## Crystals that contain zirconium: band gaps

Using GPAW 26.7.0 at the PBE0@PBE level, we have calculated the band gaps of 8 crystals that contain zirconium, and the table below sets them side by side. The starting point for these calculations was a set of structures already relaxed with PBE. We should add that the mean atomic mass does not come from the calculations, since it is fixed by the chemical formula alone.

| crystal | structure | mean atomic mass (u) | band gap (eV) |
|---|---|---|---|
| Sr2ZrGeO6 | Fm-3m | 43.51 | 6.714 |
| ZrSi5N8 | Pm | 24.55 | 4.717 |
| Zr3HfSe8 | Amm2 | 90.33 | 1.877 |
| Ba2ZrHfO6 | P4/mmm | 64.04 | 5.813 |
| Zr3N4 | I-43d | 47.10 | 3.418 |
| ZrHfO4 | Cmmm | 55.62 | 6.374 |
| Zr3HfS8 | P-4m2 | 59.05 | 2.634 |
| Sr2Zr2Se3O3 | Pmmm | 64.26 | 2.553 |

The band gap ranges from 1.877 eV for Zr3HfSe8 up to 6.714 eV for Sr2ZrGeO6. We can see a general tendency here: where the band gap is larger, the mean atomic mass is mostly lower. Looking closely, Ba2ZrHfO6 and Zr3N4 do not fit the pattern. The band gap is 5.813 eV for Ba2ZrHfO6 and 3.418 eV for Zr3N4, while the mean atomic mass is 64.04 u for Ba2ZrHfO6 and 47.10 u for Zr3N4, so the mean atomic mass of Ba2ZrHfO6 is higher. Splitting the table into the 4 crystals that contain oxygen and those that do not, we find mean values of the band gap of 5.364 eV and 3.161 eV respectively.